Results for point defects in crystals that contain antimony: substitution energy and maximum gap near the Fermi level

The substitution energy and maximum gap near the Fermi level of 14 point defects in crystals that contain antimony follow, all computed in Quantum ESPRESSO with PBE+D3(BJ).

```json
[
  {"crystal": "SbOF", "crystal structure": "Pnma", "defect": "Se-doped, cell of 24 atoms", "substitution energy (eV)": 4.613, "max. gap near the Fermi level (eV)": 2.442},
  {"crystal": "SbBr3", "crystal structure": "C2/m", "defect": "I-doped, cell of 32 atoms", "substitution energy (eV)": 0.246, "max. gap near the Fermi level (eV)": 2.158},
  {"crystal": "SbSI", "crystal structure": "Pnma", "defect": "Se-doped, cell of 24 atoms", "substitution energy (eV)": 1.713, "max. gap near the Fermi level (eV)": 1.290},
  {"crystal": "BiSbSe2Br2", "crystal structure": "P2_1/m", "defect": "S-doped, cell of 24 atoms", "substitution energy (eV)": -0.202, "max. gap near the Fermi level (eV)": 1.286},
  {"crystal": "Sb2Se3", "crystal structure": "Pnma", "defect": "As-doped, cell of 40 atoms", "substitution energy (eV)": 1.228, "max. gap near the Fermi level (eV)": 0.580},
  {"crystal": "Sb2SeSI2", "crystal structure": "Pmn2_1", "defect": "Si-doped, cell of 24 atoms", "substitution energy (eV)": 0.883, "max. gap near the Fermi level (eV)": 0.515},
  {"crystal": "Bi2Sb2Te5S", "crystal structure": "Cm", "defect": "Mg-doped, cell of 30 atoms", "substitution energy (eV)": -0.913, "max. gap near the Fermi level (eV)": 0.515},
  {"crystal": "Sb2O5", "crystal structure": "Cmcm", "defect": "F-doped, cell of 42 atoms", "substitution energy (eV)": -0.365, "max. gap near the Fermi level (eV)": 0.365},
  {"crystal": "Sb2Te2S", "crystal structure": "R3m", "defect": "Br-doped, cell of 35 atoms", "substitution energy (eV)": -0.064, "max. gap near the Fermi level (eV)": 0.351},
  {"crystal": "Bi2Sb2Te3Se3", "crystal structure": "R3m", "defect": "Pb-doped, cell of 30 atoms", "substitution energy (eV)": 0.147, "max. gap near the Fermi level (eV)": 0.283},
  {"crystal": "Sb2S3", "crystal structure": "R-3m", "defect": "As-doped, −0.5% biaxial strain in the (0001) plane, cell of 35 atoms", "substitution energy (eV)": 1.358, "max. gap near the Fermi level (eV)": 0.281},
  {"crystal": "BiSb3Te5S", "crystal structure": "R3m", "defect": "Se-doped, cell of 40 atoms", "substitution energy (eV)": -0.175, "max. gap near the Fermi level (eV)": 0.274},
  {"crystal": "BiSbTe2S", "crystal structure": "R3m", "defect": "N-doped, cell of 35 atoms", "substitution energy (eV)": 3.122, "max. gap near the Fermi level (eV)": 0.250},
  {"crystal": "BiSbTe2Se", "crystal structure": "R3m", "defect": "Zn-doped, cell of 35 atoms", "substitution energy (eV)": 0.416, "max. gap near the Fermi level (eV)": 0.205}
]
```

Of all entries, Se-doped SbOF has the largest maximum gap near the Fermi level, 2.442 eV, and Zn-doped BiSbTe2Se the smallest, 0.205 eV. No clear trend links maximum gap near the Fermi level to substitution energy in this table. Splitting the table gives a mean maximum gap near the Fermi level of 0.313 eV for the 6 crystals that contain tellurium and 1.115 eV for the rest.

Each defect is neutral. Atoms removed or added are exchanged with the pure elements.